# Gap between filled and empty levels and maximum atomic spin moment across point defects in crystals that contain nitrogen

Calculated gap between filled and empty levels and maximum atomic spin moment for 20 point defects in crystals that contain nitrogen follow. Method: r2SCAN, program: the unnamed code. These calculations start from structures relaxed with PBEsol.

| crystal | crystal structure | defect | gap between filled and empty levels (eV) | max. spin moment of an atom (μB) |
|---|---|---|---|---|
| ZrHf2Si3N8 | P1 | N vacancy (site 1 of 8), cell of 27 atoms | 0.619 | 0.059 |
| Ga3In2AsN4 | P1 | Be-doped, cell of 30 atoms | 0.060 | 0.189 |
| Lu3InN4 | C2/m | N interstitial, cell of 33 atoms | 0.241 | 0.181 |
| TiSi2Ge3N8 | Pm | C-doped, cell of 42 atoms | 1.228 | 0.375 |
| AlGa3In4N8 | Cm | In vacancy (site 1 of 4), cell of 31 atoms | 0.043 | 0.599 |
| ZrHf2Sn3N8 | P1 | Sn vacancy (site 3 of 3), cell of 27 atoms | 0.305 | 0.617 |
| Al2GaInN4 | Cm | Al vacancy (site 4 of 4), cell of 31 atoms | 0.082 | 0.565 |
| Sn3N4 | P31c | Ga-doped, cell of 28 atoms | 0.000 | 0.288 |
| Al2GaN3 | Cmc2_1 | N vacancy (site 3 of 3), cell of 47 atoms | 0.892 | 0.045 |
| Hf2N2O | C2/m | Hf vacancy (next to 4 N and 3 O), cell of 29 atoms | 0.735 | 0.314 |
| GaAlN2 | P-4m2 | N interstitial, cell of 33 atoms | 1.471 | 0.333 |
| Al3Ga2InN6 | Cm | Zn-doped, cell of 48 atoms | 0.228 | 0.243 |
| Ca4GeN4 | P2_1/c | Al-doped, cell of 36 atoms | 0.025 | 0.190 |
| AlN | wurtzite | N vacancy, +2.4% biaxial strain in the (0001) plane, cell of 47 atoms | 0.000 | 0.028 |
| Sc2Ga5InN8 | P-42m | N interstitial, cell of 33 atoms | 1.107 | 0.212 |
| Ge5SnN8 | Pm | Ge vacancy (site 1 of 5), cell of 27 atoms | 0.085 | 0.726 |
| SiGe5N8 | Pm | Ge vacancy (site 3 of 5), cell of 27 atoms | 0.000 | 0.689 |
| Sc3Ga2InN6 | Cm | Pb-doped, cell of 48 atoms | 0.056 | 0.146 |
| ScAl3Ga2N6 | Cm | Al vacancy (site 1 of 3), cell of 35 atoms | 0.409 | 0.580 |
| Sc2GaInN4 | P2_1/m | Cd-doped, cell of 32 atoms | 0.000 | 0.169 |

Gap between filled and empty levels and maximum atomic spin moment show no clear relation in this table.